**Computed mean nearest-neighbour distance, formation energy and minimum direct gap for crystals of four elements**

The table lists the mean nearest-neighbour distance, formation energy and minimum direct gap of 17 crystals of four elements, calculated with WC in Quantum ESPRESSO.

```
crystal     structure  mean nearest-neighbour distance (Å)  formation energy (eV/atom)  minimum direct gap (eV)
NaAgIBr           R3m                                 2.93                     -0.9179                    1.879
YAgTeS           Pmm2                                 2.65                     -1.0749                    0.517
LiZnInS2        I-4m2                                 2.57                     -0.7231                    1.349
LiZnAgS2        I-4m2                                 2.50                     -0.4730                    0.737
MgCdHgS3         P3m1                                 2.49                     -0.7325                    0.634
MgZnSeS          P3m1                                 2.42                     -0.9739                    1.581
Zn6TeSe3S2       P3m1                                 2.40                     -0.6308                    0.214
AlGaAsP          Pmm2                                 2.39                     -0.4296                    1.300
YInCO          P6_3mc                                 2.21                     -1.1841                    1.089
RbLaHf2O6      P4/mmm                                 2.21                     -3.2975                    3.563
Sc2GaInN4        Cmmm                                 2.19                     -0.9754                    0.633
ScAlInN3         P3m1                                 2.17                     -0.9981                    2.192
K2TaNbO6        Fm-3m                                 2.16                     -2.6589                    1.799
La2ScAlO6         R-3                                 2.03                     -3.4916                    4.470
LaYAl2O6          R32                                 1.99                     -3.3866                    4.580
LaScAl2O6         R32                                 1.96                     -3.2834                    3.856
TiGeN2O            Cc                                 1.81                     -1.2198                    2.705
```

The formation energy mostly rose with the mean nearest-neighbour distance across the table. Against this, YAgTeS had a larger mean nearest-neighbour distance than AlGaAsP (2.65 Å and 2.39 Å), while its formation energy was lower (-1.0749 eV/atom and -0.4296 eV/atom). For RbLaHf2O6 the mean nearest-neighbour distance was 2.21 Å and the formation energy -3.2975 eV/atom. For Sc2GaInN4 the mean nearest-neighbour distance was close, at 2.19 Å, but the formation energy was -0.9754 eV/atom. Of all entries, NaAgIBr gave the largest mean nearest-neighbour distance (2.93 Å) and TiGeN2O the smallest (1.81 Å).